This table gives calculated values of the mean nearest-neighbour distance and surface energy for 8 films with (111) faces. The calculations used PBE as implemented in GPAW.

```
crystal     crystal structure    film  mean nearest-neighbour distance (Å)  surface energy (J/m²)
Fe(111)                   bcc   4.1 Å                               2.3331                  2.654
NiCu2(111)           fluorite  15.9 Å                               2.3576                  1.032
Ag(111)                   fcc   7.2 Å                               2.9115                  0.784
PdSe2(111)               Pa-3   7.2 Å                               2.5190                  0.572
Ag2Ru(111)       antifluorite   3.6 Å                               2.6291                  0.772
K2Te(111)        antifluorite   9.5 Å                               3.5387                  0.138
K(111)                    bcc  16.6 Å                               4.4533                  0.139
Pd(111)                   fcc   9.0 Å                               2.7811                  1.375
```

- Among these crystals, the mean nearest-neighbour distance is largest for K(111) and smallest for Fe(111), at 4.4533 Å and 2.3331 Å respectively.
- On the whole, the crystals whose surface energy is higher are those whose mean nearest-neighbour distance is smaller.
- One counterexample is Ag(111), whose surface energy of 0.784 J/m² is higher than that of PdSe2(111) (0.572 J/m²), although its mean nearest-neighbour distance, 2.9115 Å, is larger than the 2.5190 Å of PdSe2(111).
- Although their surface energy is almost identical, at 0.138 J/m² for K2Te(111) and 0.139 J/m² for K(111), the two differ clearly in mean nearest-neighbour distance, with 3.5387 Å and 4.4533 Å.